## Point defects in crystals that contain nitrogen: outward shift of the neighbours, maximum gap near the Fermi level and maximum shift of a host atom

The calculations used PBEsol as implemented in VASP. They were carried out for 10 point defects in crystals that contain nitrogen. The table gives the resulting outward shift of the neighbours, maximum gap near the Fermi level and maximum shift of a host atom.

```
crystal    crystal structure                                                                               defect  mean outward shift of neighbours (Å)  max. gap near the Fermi level (eV)  max. shift of a host atom (Å)
Al3InAs3N                 Cm                                           As vacancy (site 1 of 2), cell of 31 atoms                                 0.097                                 0.2                          1.542
GaN                     R-3m                                                          N vacancy, cell of 27 atoms                                -0.247                                 0.6                          0.247
Al4PN3                 P-43m                                                   P-on-Al antisite, cell of 32 atoms                                -0.130                                 0.7                          0.259
AlGaInN3                P3m1                                  N vacancy (next to 3 Al and 1 Ga), cell of 35 atoms                                 0.060                                 0.8                          0.180
AlGaIn2N4                I-4                                    Al-on-In antisite (site 2 of 2), cell of 32 atoms                                -0.196                                 1.1                          0.198
YScAlInN4               P2/m                                                  Sc-on-Al antisite, cell of 32 atoms                                 0.067                                 1.1                          0.091
GaAlN2                    Cm                                            N vacancy (site 1 of 6), cell of 35 atoms                                -0.085                                 2.0                          0.133
Al3BN4                 P-42m  Al vacancy (site 1 of 2), +2.4% biaxial strain in the (001) plane, cell of 31 atoms                                 0.183                                 2.4                          0.204
Si4GeSnN8                 Pm                                    Ge-on-Si antisite (site 3 of 4), cell of 28 atoms                                 0.081                                 2.7                          0.106
Al4GaN5                  R3m                                                  Al-on-Ga antisite, cell of 40 atoms                                -0.044                                 3.0                          0.051
```

The table shows a tendency. A larger maximum gap near the Fermi level usually comes with a smaller maximum shift of a host atom. The Al vacancy in Al3BN4 and the Sc-on-Al antisite in YScAlInN4 go against this tendency. The Al vacancy in Al3BN4 has the larger maximum gap near the Fermi level, 2.4 eV against 1.1 eV. Yet its maximum shift of a host atom is larger, 0.204 Å against 0.091 Å. The Al-on-Ga antisite in Al4GaN5 has the largest maximum gap near the Fermi level of the table, 3.0 eV. The As vacancy in Al3InAs3N has the smallest, 0.2 eV. Taken together, the 4 crystals that contain indium average 0.8 eV in maximum gap near the Fermi level. The remaining crystals average 1.9 eV.